This table covers 10 crystals of two elements. For each, the shear modulus, transverse speed of sound and longitudinal speed of sound were computed with Stillinger-Weber. LAMMPS 22 Jul 2025 was used.

```
crystal    structure  shear modulus (GPa)  transverse speed of sound (km/s)  longitudinal speed of sound (km/s)
GaN         wurtzite                105.7                               4.2                                 7.6
CdS         wurtzite                 41.7                               2.9                                 4.9
CdS           P6_3mc                 41.7                               2.9                                 4.9
CdS      zinc blende                 41.7                               2.9                                 4.9
ZnSe        wurtzite                 27.1                               2.3                                 4.3
CdSe     zinc blende                 31.2                               2.3                                 4.1
ZnTe        wurtzite                 20.1                               1.9                                 3.7
HgTe        wurtzite                 14.4                               1.3                                 2.8
HgTe          P6_422                  6.7                               0.9                                 2.7
CdTe          P3_121                  6.0                               1.0                                 2.3
```

The shear modulus ranges from 6.0 GPa for CdTe to 105.7 GPa for GaN. On the whole, the shear modulus is higher in crystals whose longitudinal speed of sound is higher. The trend is not without exceptions. ZnSe is an exception. Its longitudinal speed of sound is higher than that of CdSe (4.3 km/s against 4.1 km/s). Yet its shear modulus, 27.1 GPa, is lower than that of CdSe, 31.2 GPa. If only the 4 crystals that contain tellurium are taken, the mean shear modulus is 11.8 GPa. For the others, the mean is 48.2 GPa.